**Calculated maximum atomic spin moment and formation energy for crystals that contain oxygen**

For 11 crystals that contain oxygen, maximum atomic spin moment and formation energy were calculated with PBEsol using VASP and are tabulated below.

| crystal | structure | max. spin moment of an atom (μB) | formation energy (eV/atom) |
|---|---|---|---|
| Pr2V2O7 | Fd-3m | 1.8 | −2.9572 |
| TiCrO4 | Pmn2_1 | 2.0 | −2.5079 |
| Li2AlFeO4 | Pmn2_1 | 3.9 | −2.1703 |
| MnCO3 | R-3c | 4.5 | −1.4651 |
| YVO3 | Imma | 1.8 | −3.0007 |
| Ti2MnPbO6 | P4/mmm | 4.5 | −2.2487 |
| Ba2LuRuO6 | Fm-3m | 1.8 | −2.5872 |
| LiFePO4 | Pnma | 3.6 | −2.0021 |
| MnWO4 | P2/c | 4.3 | −2.0049 |
| ZnFeCo4O8 | R3m | 2.2 | −1.2178 |
| Ba2VCrO6 | P4/mmm | 2.0 | −2.6073 |

Formation energy and maximum atomic spin moment tend to rise together. The trend does not hold for ZnFeCo4O8 and Ti2MnPbO6. ZnFeCo4O8 has the higher formation energy, −1.2178 eV/atom against −2.2487 eV/atom, but its maximum atomic spin moment is smaller, 2.2 μB against 4.5 μB. Of all entries, ZnFeCo4O8 has the highest formation energy and YVO3 the lowest formation energy, at −1.2178 eV/atom and −3.0007 eV/atom.